The values in the table are computed ones: the mean nearest-neighbour distance, Young's modulus, elastic constant C44 and elastic constant C13 of 15 crystals of space group R3m, from PET-OMAD-S+D3(BJ) runs in UPET 0.3.1.

| crystal | mean nearest-neighbour distance (Å) | Young's modulus (GPa) | C44 (GPa) | C13 (GPa) |
|---|---|---|---|---|
| As2Te2S | 2.70 | 57.7 | 45 | 50.8 |
| BiSb3S6 | 2.69 | 58.9 | 33 | 33.8 |
| ScSbSe3 | 2.68 | 64.7 | 34 | 30.0 |
| In7Sb2As5 | 2.64 | 59.7 | 20 | 34.9 |
| InAs3Se3S3 | 2.58 | 68.2 | 27 | 31.6 |
| In5SbP4 | 2.54 | 53.8 | 12 | 39.9 |
| Zn4CdTe2Se3 | 2.48 | 56.0 | 18 | 37.8 |
| Al4SbAs3 | 2.46 | 83.8 | 30 | 37.9 |
| Mg5TeS4 | 2.45 | 41.8 | 13 | 37.8 |
| Al4Ga3As6N | 2.32 | 64.5 | 29 | 44.0 |
| Y2ScGaN4 | 2.27 | 230.2 | 89 | 99.9 |
| ZrSiC2 | 1.96 | 147.9 | 22 | 105.4 |
| TiSi3C4 | 1.89 | 234.2 | 41 | 88.0 |
| Si7SnC8 | 1.88 | 365.4 | 126 | 65.0 |
| ZnGeN2 | 1.86 | 203.4 | 68 | 90.2 |

Sorted from the largest mean nearest-neighbour distance to the smallest mean nearest-neighbour distance, the list starts with As2Te2S at 2.70 Å and ends with ZnGeN2 at 1.86 Å. Most crystals with a larger mean nearest-neighbour distance show a lower elastic constant C13, but this holds as a tendency rather than a rule. Compare As2Te2S with Zn4CdTe2Se3. Although As2Te2S has a larger mean nearest-neighbour distance (2.70 Å versus 2.48 Å), its elastic constant C13 is higher (50.8 GPa versus 37.8 GPa).